**Mean nearest-neighbour distance and net spin moment per atom in films with (001) faces that contain copper**

The table holds the mean nearest-neighbour distance and net spin moment per atom of 14 films with (001) faces that contain copper. All values are my own calculations with PBEsol, run in the unnamed plane-wave code.

| crystal | crystal structure | film | mean nearest-neighbour distance (Å) | net moment per atom (μB) |
|---|---|---|---|---|
| Zn2CuAs2O8(001) | P-1 | 6.3 Å | 1.75 | 0.077 |
| CuWO4(001) | P2/c | 7.5 Å | 1.82 | 0.153 |
| Ba2CuP2S2O6(001) | – | 13 Å, S at the surface | 1.82 | 0.077 |
| Ba2CuP2Se2O6(001) | – | 13 Å, Se at the surface | 1.85 | 0.077 |
| Nb2Cu3O8(001) | P-1 | 11.5 Å | 1.88 | 0.221 |
| LiCu2F5(001) | Cmcm | 9.7 Å | 1.88 | 0.250 |
| FeCo2Cu(001) | – | 8 Å, Cu at the surface | 2.36 | 1.477 |
| TiAlCo4Cu2(001) | – | 8 Å, Ti at the surface | 2.39 | 0.409 |
| CoCu(001) | P2/m | 12.1 Å | 2.41 | 0.806 |
| AlCo2Cu(001) | C2/c | 8.3 Å | 2.41 | 0.577 |
| CoCu3(001) | Cmcm | 5.3 Å | 2.41 | 0.433 |
| ZnAlCo4Cu2(001) | – | 8 Å, Zn at the surface | 2.42 | 0.655 |
| AlInCo4Cu2(001) | – | 8 Å, In at the surface | 2.43 | 0.620 |
| Co2Ni2CuPt(001) | – | 10 Å, Cu at the surface | 2.48 | 0.873 |

I see the mean nearest-neighbour distance and the net spin moment per atom rising together in most cases: a crystal with a larger mean nearest-neighbour distance usually has a larger net spin moment per atom. Compare AlInCo4Cu2(001) with FeCo2Cu(001): the first has the larger mean nearest-neighbour distance (2.43 Å against 2.36 Å) and still the smaller net spin moment per atom (0.620 μB against 1.477 μB). The mean nearest-neighbour distance ranges from 1.75 Å for Zn2CuAs2O8(001) to 2.48 Å for Co2Ni2CuPt(001).